In this round I calculated basal-plane Drude plasma energy, basal-plane product of resistivity and mean free path and Young's modulus for 12 crystals that contain carbon using Quantum ESPRESSO 7.5 with PBEsol, and I list the values here.

| crystal | basal-plane Drude plasma energy (eV) | basal-plane product of resistivity and mean free path (×10⁻¹⁶ Ω m²) | Young's modulus (GPa) |
|---|---|---|---|
| TaC (WC type) | 6.002 | 5.9 | 380 |
| HfNbCN (P4/mmm) | 7.487 | 7.6 | 478 |
| TiVC (P4/nmm) | 4.372 | 8.7 | 313 |
| TiVC2 (P4/mmm) | 4.762 | 10.2 | 523 |
| HfTiCN (P4/mmm) | 5.890 | 10.5 | 482 |
| ZrTaC2 (R-3m) | 5.939 | 10.8 | 500 |
| TaWC (P3m1) | 5.533 | 11.6 | 441 |
| HfTaC2 (P-3m1) | 4.998 | 12.4 | 414 |
| V2CN (P-6m2) | 3.832 | 14.6 | 284 |
| Ta2WCN2 (P-6m2) | 2.836 | 17.8 | 543 |
| HfTiC2 (P4/mmm) | 3.515 | 25.1 | 446 |
| TiWC (P3m1) | 1.608 | 49.3 | 325 |

Ta2WCN2 comes out with the highest Young's modulus in the table, 543 GPa, while the lowest Young's modulus, 284 GPa, belongs to V2CN. The values of Young's modulus do not follow the basal-plane Drude plasma energy in any obvious way. TaC and ZrTaC2 have nearly the same basal-plane Drude plasma energy (6.002 eV and 5.939 eV), yet their Young's modulus differs clearly, at 380 GPa against 500 GPa.